**Crystals of space group P4mm: calculated elastic constant C44 and shear modulus**

Calculations with PET-OMat-S in UPET 0.3.1 supply the elastic constant C44 and shear modulus of the 9 crystals of space group P4mm gathered in the following table.

```
crystal     C44 (GPa)  shear modulus (GPa)
Ga2Fe3Co3C         97                   83
TiGaNiRu           69                   78
MnCoPt6            98                   75
ScNbGe2Te2         60                   51
Ni2Pt2SiGe         39                   50
ZrMnInAu           35                   19
K2Mg2BiSb          10                   13
Rb2Mg2BiSb         10                   12
Cs2Mg2BiSb          9                   11
```

Crystals with a higher shear modulus mostly have a higher elastic constant C44 as well. An exception appears with Ga2Fe3Co3C and MnCoPt6. Although Ga2Fe3Co3C has the higher shear modulus (83 GPa against 75 GPa), its elastic constant C44 of 97 GPa is lower than the 98 GPa of MnCoPt6. On average, the shear modulus is 12 GPa for the 3 crystals that contain magnesium, against 59 GPa for the rest. Down the series K2Mg2BiSb 13 GPa, Rb2Mg2BiSb 12 GPa, Cs2Mg2BiSb 11 GPa, the shear modulus falls at each step. The shear modulus ranges from 11 GPa for Cs2Mg2BiSb to 83 GPa for Ga2Fe3Co3C.